Calculated electron affinity and band gap for sheets that contain selenium

Below are electron affinity and band gap of 10 sheets that contain selenium. We calculated them with GPAW at the LDA level. The geometries come from an earlier relaxation with r2SCAN+D3(BJ).

| crystal | form | electron affinity (eV) | band gap (eV) |
|---|---|---|---|
| AlSe | 2 layers | 3.832 | 1.341 |
| Zr2Se3S | 2 layers | 5.552 | 0.337 |
| TeSeO6 | 2 layers | 6.839 | 2.407 |
| ZrSe3 | 2 layers | 5.131 | 0.277 |
| Bi2TeSe2 | parallel, Se over Se | 5.108 | 0.817 |
| BiSbSe3 | 2 layers | 5.340 | 0.341 |
| Hf3SeS5 | single layer | 5.390 | 0.971 |
| ZrHfSe2S2 | single layer | 5.428 | 0.559 |
| Bi2Se3 | 3 layers | 5.447 | 0.376 |
| Zr2HfSe6 | 4 layers | 5.453 | 0.336 |

The table shows no clear link between electron affinity and band gap. The electron affinity ranges from 3.832 eV for AlSe to 6.839 eV for TeSeO6.